The table lists the distance to the site's neighbours, change in volume per atom, maximum atomic spin moment and gap between filled and empty levels of 8 point defects in crystals that contain yttrium, calculated with PBEsol in the unnamed code.

| crystal | crystal structure | defect | mean distance to neighbours (Å) | change in volume (%) | max. spin moment of an atom (μB) | gap between filled and empty levels (eV) |
|---|---|---|---|---|---|---|
| Y2O3 | P-3m1 | 3.7% As | 2.65 | 4.9 | 0.37 | 0.00 |
| YScInN3 | I4mm | Si-doped, cell of 30 atoms | 2.59 | 6.2 | 0.24 | 0.00 |
| Y2Sc4O9 | R3 | 5.56% N | 2.35 | 0.3 | 0.58 | 0.94 |
| YAlO3 | R32 | Sn-doped, cell of 40 atoms | 2.23 | 2.5 | 0.15 | 0.10 |
| YAlGaInO6 | R3 | Zn-doped, cell of 40 atoms | 2.15 | −0.9 | 0.10 | 0.00 |
| YAl2InN4 | P-42m | 12.5% C | 2.11 | 1.4 | 0.44 | 0.66 |
| YCuO2 | R-3m | Ti-doped, cell of 28 atoms | 2.07 | −3.7 | 0.64 | 0.00 |
| YGaO3 | P6_3cm | Zn-doped, cell of 30 atoms | 2.03 | 0.5 | 0.15 | 0.19 |

Within this set, the distance to the site's neighbours shows no consistent dependence on the gap between filled and empty levels.